For 11 films that contain iron, the table gives the density of states near the Fermi level and net spin moment per atom as calculated with r2SCAN using VASP 6.6.1. The geometries used here had been relaxed with PBE.

```
crystal         crystal structure                     film  DOS within 0.2 eV of the Fermi level (states/eV per atom)  net moment per atom (μB)
Fe2NiRu(110)               P4/mmm                    6.3 Å                                                      0.639                     2.150
Fe2As(100)                 P4/nmm                    3.7 Å                                                      0.750                     1.963
FeNi2(100)                 I4/mmm                    5.0 Å                                                      1.116                     1.499
FeGe(001)                   P2_13                    7.0 Å                                                      0.631                     1.148
SrFe2As2(100)              I4/mmm                    7.9 Å                                                      0.481                     1.109
AlFe(110)               CsCl type                    8.2 Å                                                      0.647                     1.098
Li3Al2Fe3(110)                  –   8 Å, Li at the surface                                                      0.449                     0.998
NaFeAs(100)                     –   8 Å, As at the surface                                                      0.544                     0.839
LiFeAs(100)                P4/nmm                    7.6 Å                                                      0.452                     0.800
AlFe2W(110)               Heusler                    6.2 Å                                                      0.956                     0.611
Ta5Fe4Ni6(110)                  –  11 Å, Fe at the surface                                                      0.725                     0.486
```

Across these crystals, the net spin moment per atom gives no clear guide to the density of states near the Fermi level. Fe2NiRu(110) has the largest net spin moment per atom in the table (2.150 μB). The smallest belongs to Ta5Fe4Ni6(110) (0.486 μB).